# Computed outward shift of the neighbours and defect formation energy of point defects in crystals that contain strontium

Listed below are the outward shift of the neighbours and defect formation energy of 18 point defects in crystals that contain strontium. The values were calculated with MACE 0.3.16 at the MACE-MPA-0 level.

| crystal | crystal structure | defect | mean outward shift of neighbours (Å) | defect formation energy (eV) |
|---|---|---|---|---|
| SrAl4O7 | C2/c | Al vacancy (site 2 of 2), cell of 23 atoms | 0.4 | 12.583 |
| Ba2SrP2O8 | R-3m | Ba vacancy, cell of 25 atoms | 0.0 | 8.084 |
| Sr2HfSnO6 | C2/m | Sr vacancy, cell of 29 atoms | 0.3 | 7.878 |
| Sr3PbO | Pm-3m | O vacancy, cell of 39 atoms | 0.1 | 6.595 |
| Sr2CaO3 | P-3m1 | O vacancy (next to 6 Sr), −2.4% biaxial strain in the (0001) plane, cell of 23 atoms | 0.1 | 6.508 |
| SrIrO3 | Cmcm | Sr vacancy, cell of 29 atoms | 0.1 | 4.866 |
| SrTiO3 | cubic perovskite | O vacancy, cell of 34 atoms | 0.1 | 4.709 |
| SrGeO3 | cubic perovskite | O vacancy, cell of 39 atoms | 0.0 | 4.105 |
| Sr2MgReO6 | Fm-3m | Mg vacancy, cell of 39 atoms | 0.1 | 3.918 |
| SrSiN2 | P2_1/c | N vacancy (3-fold site), cell of 31 atoms | −0.1 | 3.466 |
| Sr2SnS4 | Ama2 | S-on-Sn antisite, cell of 28 atoms | −0.1 | 3.114 |
| Sr6BiSbN2 | Fm-3m | N vacancy, cell of 29 atoms | 0.1 | 2.212 |
| BaSrNb2O6 | P4/mmm | Nb vacancy, cell of 29 atoms | 0.2 | 1.689 |
| SrNi2As2 | I4/mmm | As vacancy, +3% biaxial strain in the (001) plane, cell of 24 atoms | 0.6 | 1.380 |
| Sr2LiCoN2 | P4_2/mnm | Co vacancy, cell of 23 atoms | 0.1 | 1.350 |
| SrAl2 | cubic Laves | Sr-on-Al antisite, cell of 48 atoms | 0.2 | 1.308 |
| SrGa2 | P6/mmm | Sr vacancy, cell of 23 atoms | 0.0 | 1.083 |
| Sr2CuO3 | Immm | Sr-on-Cu antisite, cell of 30 atoms | 0.2 | −1.068 |

The outward shifts of the neighbours are not ordered in any evident manner by the defect formation energies. Averaged over the 11 crystals that contain oxygen, the defect formation energy amounts to 5.442 eV. The average over the rest of the table is 1.988 eV. The highest defect formation energy is found for the Al vacancy in SrAl4O7 (12.583 eV), the lowest for the Sr-on-Cu antisite in Sr2CuO3 (−1.068 eV).

All defects are neutral. Their energies are given with respect to exchange of atoms with the pure elements.